Calculations with RPBE in ABINIT 10.8.3 gave the band gaps of 9 crystals of four elements. The table shows the results. A separate relaxation with PBEsol gave the crystal structures used here. The column for mean atomic mass does not come from the calculations. It is taken from the formula.

| crystal | structure | band gap (eV) | mean atomic mass (u) |
|---|---|---|---|
| ZrHf2TiSe8 | I-42m | 0.3 | 93.99 |
| CdAg2SiSe4 | I-4 | 0.8 | 84.01 |
| BaSn2PbO6 | Pmm2 | 1.2 | 67.79 |
| Li2LuBiS4 | C2/m | 2.1 | 65.76 |
| Sr2HfSnO6 | P4/mmm | 2.9 | 56.84 |
| BaSrZr2O6 | I-42m | 3.7 | 50.34 |
| ZnAlInO4 | R3m | 2.1 | 38.74 |
| RbKAl2F8 | Cmmm | 7.6 | 27.54 |
| MgZnSi2N4 | Pc | 3.6 | 25.24 |

Crystals with a higher mean atomic mass mostly have a smaller band gap. Sr2HfSnO6 and ZnAlInO4 go against this trend. Sr2HfSnO6 has the higher mean atomic mass of the two, 56.84 u against 38.74 u. Yet its band gap is larger: 2.9 eV against 2.1 eV. In this table, the band gap of RbKAl2F8 is the largest, at 7.6 eV. That of ZrHf2TiSe8 is the smallest, at 0.3 eV.